# Net spin moment per atom and volume per atom in a set of crystals that contain lead

Below are 9 crystals that contain lead. Their net spin moment per atom and volume per atom come from PBE+U calculations carried out in VASP 6.6.1.

```
crystal       structure  net moment per atom (μB)  volume per atom (Å³)
Cs2Mn2Pb2O7       P-3m1                     0.462                 21.53
GdMg9Pb4         I4/mcm                     0.560                 26.28
CoPb2TeO6        P2_1/c                     0.000                 13.33
Nb2NiPb3O9           Cm                     0.133                 14.02
Eu5CuPb3       P6_3/mcm                     4.002                 34.24
NiAgPbO4           Imma                     0.143                 13.47
Cr2Ge4Pb3O14         P1                     0.261                 14.42
Co2PbF10             C2                     0.000                 14.91
YCo3PbO7             Cm                     0.000                 14.02
```

Crystals with a larger net spin moment per atom mostly have a larger volume per atom as well. The tendency does not hold for NiAgPbO4 and Co2PbF10. Although NiAgPbO4 has the larger net spin moment per atom, 0.143 μB compared with 0.000 μB, its volume per atom of 13.47 Å³ is smaller than the 14.91 Å³ of Co2PbF10. Averaged over the 6 crystals that contain oxygen, the volume per atom is 15.13 Å³. For the remaining crystals the mean is 25.14 Å³. Among these crystals, CoPb2TeO6 has the smallest volume per atom, 13.33 Å³, while that of Eu5CuPb3 is largest, 34.24 Å³.